For 12 crystals of space group P-43m that contain sulfur the density, lattice parameter a and band gap were computed with r2SCAN, using GPAW 26.7.0, and the results are listed below.

\begin{tabular}{lrrr}
\hline
crystal & density (g/cm³) & a (Å) & band gap (eV) \\
\hline
VCu3S4 & 3.91 & 5.3958 & 1.184 \\
Cu3SbS4 & 4.18 & 5.5955 & 0.000 \\
Be4Se3S & 3.82 & 5.0979 & 3.065 \\
Na3NbS4 & 1.47 & 6.8908 & 3.201 \\
Na3AsS4 & 1.41 & 6.8426 & 3.139 \\
TaCu3S4 & 4.96 & 5.5098 & 2.088 \\
CdHg3S4 & 6.71 & 5.9299 & 0.272 \\
NbCu3S4 & 4.11 & 5.4986 & 1.829 \\
Hg4SeS3 & 7.48 & 6.0102 & 0.000 \\
ZnCu3S4 & 4.46 & 5.2290 & 0.000 \\
Na3TaS4 & 1.92 & 6.8935 & 3.605 \\
Cd4Se3S & 5.36 & 6.0617 & 1.102 \\
\hline
\end{tabular}

In VCu3S4 1.184 eV, NbCu3S4 1.829 eV, TaCu3S4 2.088 eV, where only one element moves down its group, the band gap goes up at each step. On the whole, the band gap goes down as the density goes up: where the density is higher, the band gap is usually smaller.

The trend does not hold everywhere. Cd4Se3S has a higher density than Cu3SbS4 (5.36 g/cm³ vs. 4.18 g/cm³), and still its band gap (1.102 eV) is larger than that of Cu3SbS4 (0.000 eV). Another exception shows up when TaCu3S4 is compared with VCu3S4. The density of TaCu3S4 is higher, 4.96 g/cm³ against 3.91 g/cm³, yet its band gap is larger: 2.088 eV for TaCu3S4 and 1.184 eV for VCu3S4.